### Table of effective hole mass, effective electron mass, formation energy and mean nearest-neighbour distance for crystals that contain lead

We ran PBE calculations in VASP 6.6.1 for 12 crystals that contain lead, and the table gives their effective hole mass, effective electron mass, formation energy and mean nearest-neighbour distance.

| crystal | structure | hole mass (mₑ) | electron mass (mₑ) | formation energy (eV/atom) | mean nearest-neighbour distance (Å) |
|---|---|---|---|---|---|
| Pb2SeS | Fd-3m | 0.1 | 0.139 | −0.5551 | 3.0366 |
| Li2SnPbI6 | P4/m | 0.2 | 0.144 | −0.7334 | 3.2220 |
| Cs2SnPbI6 | P4/mmm | 0.1 | 0.146 | −1.0924 | 3.4239 |
| Cs2SnPbBr3Cl3 | Pm | 0.2 | 0.224 | −1.4436 | 3.0217 |
| Hf2SnPb3O9 | P4/mmm | 1.7 | 0.302 | −2.1618 | 2.2354 |
| Pb2SeS | P3m1 | 0.4 | 0.307 | −0.4796 | 2.9180 |
| Hf2TiSnPb4O12 | Imm2 | 0.6 | 0.328 | −2.2192 | 2.0957 |
| SnPbO3 | C2/m | 1.2 | 0.356 | −1.4007 | 2.1613 |
| CsPbI2Cl | Pmmm | 0.5 | 0.785 | −1.2476 | 3.2875 |
| BaCaWPbO6 | I-4 | 1.6 | 0.890 | −2.4076 | 2.1338 |
| Pb6Te3SeS2 | P31m | 0.6 | 0.900 | −0.3603 | 2.9500 |
| LaTiAlPbO6 | F-43m | 0.9 | 1.504 | −2.7888 | 2.0916 |

- In most pairs, the crystal with the larger effective hole mass has the smaller mean nearest-neighbour distance.
- Hf2SnPb3O9 and Hf2TiSnPb4O12 go against this. The effective hole mass is 1.7 mₑ for Hf2SnPb3O9 and 0.6 mₑ for Hf2TiSnPb4O12, while the mean nearest-neighbour distance is 2.2354 Å for Hf2SnPb3O9 and 2.0957 Å for Hf2TiSnPb4O12, so Hf2SnPb3O9 has the larger mean nearest-neighbour distance despite its larger effective hole mass.
- Averaged over the 5 crystals that contain oxygen, the effective hole mass is 1.2 mₑ, against 0.3 mₑ for the rest.